# A table of elastic constant C44, formation energy, bulk modulus and Debye temperature for crystals of space group I4/mmm

Listed below are 9 crystals of space group I4/mmm with their elastic constant C44, formation energy, bulk modulus and Debye temperature, each worked out in the unnamed code with PBEsol.

```
crystal	C44 (GPa)	formation energy (eV/atom)	bulk modulus (GPa)	elastic Debye temperature (K)
CsAuO	5.46	-0.8501	26	130.62
Al3Ag	15.68	0.0088	92	306.92
Sc2Ga4FeGe2	39.11	-0.5226	99	355.94
ThAl8Pd4	64.06	-0.7083	135	431.19
Nb8In	54.07	0.0053	170	276.55
Cr2Al	87.98	-0.1177	200	600.85
Hf2Nb2C3	129.97	-0.6916	238	505.94
Fe2CoPt5	134.05	-0.1621	249	352.93
Hf2TiMoN4	107.67	-1.4775	300	567.27
```

No crystal here goes above the formation energy of Al3Ag, which is 0.0088 eV/atom, or below that of Hf2TiMoN4, which is -1.4775 eV/atom. For these crystals, the formation energy and the Debye temperature appear to vary independently of each other.